In this example, 7 crystals that contain lanthanum are compared. Their densities of states near the Fermi level were calculated with LDA+SOC, using VASP. For the relaxation of the crystal structures, which was done before these calculations, PBEsol had been used. The mean atomic mass is not calculated in the same way as the other columns. It is obtained from the formula alone.

| crystal | structure | DOS within 0.2 eV of the Fermi level (states/eV per atom) | mean atomic mass (u) |
|---|---|---|---|
| LaPt2 | cubic Laves | 0.38 | 176 |
| LaScPb | I4/mmm | 1.60 | 130 |
| La3YN | Pm-3m | 1.04 | 104 |
| La3ScN | Pm-3m | 1.09 | 95 |
| La3AlN | Pm-3m | 0.54 | 92 |
| LaScGe | I4/mmm | 1.31 | 85 |
| LaCu5 | P6/mmm | 0.66 | 76 |

In this table, density of states near the Fermi level and mean atomic mass are not related in any clear way.